## The defect formation energy and maximum shift of a host atom of point defects in crystals that contain molybdenum

Using the unnamed code and the r2SCAN+rVV10 method, we computed the defect formation energy and maximum shift of a host atom for 13 point defects in crystals that contain molybdenum, and the table gathers them in one place.

```
crystal,crystal structure,defect,defect formation energy (eV),max. shift of a host atom (Å)
WMoSe2S2,P3m1,"O interstitial, cell of 37 atoms",0.0,1.7
W3MoTe4Se4,Pm,"W-on-Te antisite (site 4 of 4), cell of 24 atoms",4.3,0.4
Mo,bcc,"N interstitial, cell of 33 atoms",0.5,0.4
ReMo3Te8,Pmm2,"Mo-on-Te antisite (site 4 of 4), cell of 24 atoms",4.4,0.2
TiAl6Mo,C2/m,"O interstitial, cell of 25 atoms",-2.0,0.2
TaMoSe4,P-6m2,"Cu interstitial, cell of 25 atoms",0.1,0.2
WMoSe4,P-6m2,"Mo interstitial, cell of 25 atoms",4.0,0.1
TiCo6Mo,P-6m2,"H interstitial, cell of 25 atoms",0.0,0.1
Mo2Te3Se,P3m1,"Te vacancy (site 1 of 3), cell of 23 atoms",2.8,0.1
MoTeS,Cm,"S vacancy (site 3 of 3), cell of 26 atoms",3.7,0.1
WMoTe2Se2,P3m1,"Te-on-Se antisite (site 1 of 4), cell of 48 atoms",0.7,0.1
TiMo8,I4/mmm,"H interstitial, cell of 28 atoms",0.0,0.1
TiMoSe2S2,P3m1,"S-on-Se antisite (next to 3 Ti), cell of 24 atoms",-0.4,0.0
```

There is no evident pattern connecting the maximum shift of a host atom with the defect formation energy among these crystals. The highest defect formation energy belongs to the Mo-on-Te antisite in ReMo3Te8 (4.4 eV), while the O interstitial in TiAl6Mo has the lowest (-2.0 eV).